## Substitution energy, distance to the site's neighbours and change in volume per atom of point defects in crystals that contain scandium

This table contains 11 point defects in crystals that contain scandium together with their substitution energy, distance to the site's neighbours and change in volume per atom, each calculated with MACE-MPA-0+D3(BJ) as implemented in MACE.

| crystal | crystal structure | defect | substitution energy (eV) | mean distance to neighbours (Å) | change in volume (%) |
|---|---|---|---|---|---|
| ScTaSi2O8 | I-4m2 | In-doped, cell of 36 atoms | 7.1 | 1.99 | 5.97 |
| ScGaO3 | Cm | Cd-doped, cell of 30 atoms | 6.5 | 2.32 | 2.11 |
| YSc3Al2N6 | C2 | Sn-doped, cell of 36 atoms | 2.6 | 2.24 | 1.31 |
| Sc2GaInO6 | R3 | Zn-doped, cell of 40 atoms | 2.3 | 2.13 | 1.11 |
| Y2Sc3In2N7 | Imm2 | Pb-doped, cell of 28 atoms | 1.6 | 2.46 | 2.26 |
| Sc5AlN6 | P2/m | S-doped, cell of 24 atoms | 1.3 | 2.38 | 4.15 |
| Sc3AlN4 | I4/mmm | S-doped, cell of 32 atoms | 1.3 | 2.37 | 3.90 |
| ScGaBi2O6 | R3 | Ge-doped, cell of 40 atoms | 1.0 | 2.34 | −0.26 |
| Sc5InN6 | P2/m | S-doped, cell of 24 atoms | 0.9 | 2.41 | 4.13 |
| ScAgP2S6 | P-31c | La-doped, cell of 40 atoms | −0.2 | 2.85 | 3.09 |
| Y2ScInN4 | I-4m2 | O-doped, cell of 32 atoms | −3.4 | 2.41 | 0.07 |

A higher substitution energy is mostly accompanied by a smaller distance to the site's neighbours in this table. An exception is Pb-doped Y2Sc3In2N7: its substitution energy is higher than that of Ge-doped ScGaBi2O6 (1.6 eV against 1.0 eV), yet its distance to the site's neighbours is larger (2.46 Å against 2.34 Å). The same deviation occurs for Cd-doped ScGaO3 relative to Zn-doped Sc2GaInO6. The higher substitution energy belongs to Cd-doped ScGaO3 (6.5 eV vs. 2.3 eV), but its distance to the site's neighbours is larger (2.32 Å vs. 2.13 Å). The distance to the site's neighbours ranges from 1.99 Å for In-doped ScTaSi2O8 to 2.85 Å for La-doped ScAgP2S6.

All defects are neutral, and their energies refer to atoms exchanged with the pure elements.